**Calculated density of states near the Fermi level, mean nearest-neighbour distance and band gap for crystals that contain fluorine**

For 10 crystals that contain fluorine, density of states near the Fermi level, mean nearest-neighbour distance and band gap were calculated with PBEsol using the unnamed plane-wave code. The results are listed below. Mean atomic mass is taken from the formula and is not an output of the calculations.

```
crystal            DOS within 0.2 eV of the Fermi level (states/eV per atom)  mean nearest-neighbour distance (Å)  mean atomic mass (u)  band gap (eV)
VAsF (Cmmm)                                                             0.66                                2.153                    48            0.0
Ag2F (CdI2 type)                                                        0.12                                2.454                    78            0.0
SmCoSbF (P4/nmm)                                                        2.64                                2.477                    88            0.0
Na2AgPdF6 (Fm-3m)                                                       0.36                                2.251                    37            0.0
CaHgBiF (P4/nmm)                                                        0.19                                2.711                   117            0.0
Ag2F3 (R-3c)                                                            1.08                                2.272                    55            0.0
Nb2F (Fmmm)                                                             0.57                                2.075                    68            0.0
ZrCuF6 (Fm-3m)                                                          0.50                                2.000                    34            0.0
HfF2 (I4/mmm)                                                           0.54                                2.297                    72            0.0
CaHgF3 (R3c)                                                            0.43                                2.298                    60            0.0
```

The largest mean nearest-neighbour distance in the table belongs to CaHgBiF at 2.711 Å, the smallest to ZrCuF6 at 2.000 Å. Crystals with a larger mean nearest-neighbour distance mostly have a higher mean atomic mass as well. Na2AgPdF6 and Nb2F run against this tendency. Na2AgPdF6 has the larger mean nearest-neighbour distance, 2.251 Å against 2.075 Å, yet its mean atomic mass is lower: 37 u against 68 u.